### Computed elastic constant C12 and net spin moment per atom of selected crystals that contain iron

We calculated the elastic constant C12 and net spin moment per atom of 6 crystals that contain iron with HSE06, using the unnamed plane-wave code. The results are summarized in the table.

```json
[
  {"crystal": "CaYFe2O5 (P4/mmm)", "C12 (GPa)": 177.91, "net moment per atom (μB)": 1.00},
  {"crystal": "FeCo2Ge (Heusler)", "C12 (GPa)": 149.28, "net moment per atom (μB)": 1.50},
  {"crystal": "SrYFe2O5 (P4/mmm)", "C12 (GPa)": 170.80, "net moment per atom (μB)": 1.00},
  {"crystal": "FeCo2Pb (Heusler)", "C12 (GPa)": 77.22, "net moment per atom (μB)": 1.57},
  {"crystal": "AlFe (CsCl type)", "C12 (GPa)": 286.86, "net moment per atom (μB)": 0.41},
  {"crystal": "Fe2PtSi (F-43m)", "C12 (GPa)": 165.39, "net moment per atom (μB)": 1.50}
]
```

Of all entries, AlFe shows the smallest net spin moment per atom, 0.41 μB, while FeCo2Pb shows the largest, 1.57 μB. Crystals with a higher elastic constant C12 tend to have a smaller net spin moment per atom.